This table gives calculated bulk moduli for 16 crystals of two elements. The method is LDA, and the calculations were done in the unnamed plane-wave code. The mean atomic mass comes from the formula alone, not from the calculations.

```
crystal,structure,mean atomic mass (u),bulk modulus (GPa)
BiTe,R-3m,168.3,48
Pt3Ga,Pm-3m,163.7,266
Hf2N,P4_2/mnm,123.7,217
LaRu2,Fd-3m,113.7,172
NbRh3,Pm-3m,100.4,301
Mg2Pt,I4/mcm,81.2,79
Ga2Se3,Imm2,75.3,38
Rb2S,antifluorite,67.7,21
CuGa2,P4/mmm,67.7,103
Cu3Ge,P6_3/mmc,65.8,164
NiGe,Pnma,65.7,165
RuAl2,I4/mmm,51.7,187
ZrB2,AlB2 type,37.6,261
CoO,P6_3mc,37.5,184
Al4C3,R-3m,20.6,173
BeF2,P3_121,15.7,26
```

The bulk modulus ranges from 21 GPa for Rb2S to 301 GPa for NbRh3. Knowing the mean atomic mass of a crystal here says little about its bulk modulus.